For 10 crystals of three elements, the band gaps were calculated with PBEsol in FLEUR MaX-R8.1 and are given in the table. Relaxation of the crystal structures had been carried out with PBE+D3(BJ) in advance. The mean atomic mass is not a calculated result but follows from the formula.

```
crystal   structure  mean atomic mass (u)  band gap (eV)
InAgI4         P2/m                   122           0.47
Bi2Se2S        P2/m                   122           0.27
CdIBr          P3m1                   106           2.01
ZrTeSe       P6_3mc                    99           0.00
HfSeS          P3m1                    97           0.45
WMoO4         P-6m2                    57           0.44
LiMo3S6       P-3m1                    49           0.00
Zn2Ga2S5      P-3m1                    48           0.00
TiMoS4        P-6m2                    45           0.00
AlBP2         P-6m2                    25           0.00
```

The band gap mostly increases along with the mean atomic mass. Bi2Se2S does not follow this tendency. Compared with HfSeS, it has the higher mean atomic mass (122 u against 97 u), but the smaller band gap (0.27 eV against 0.45 eV).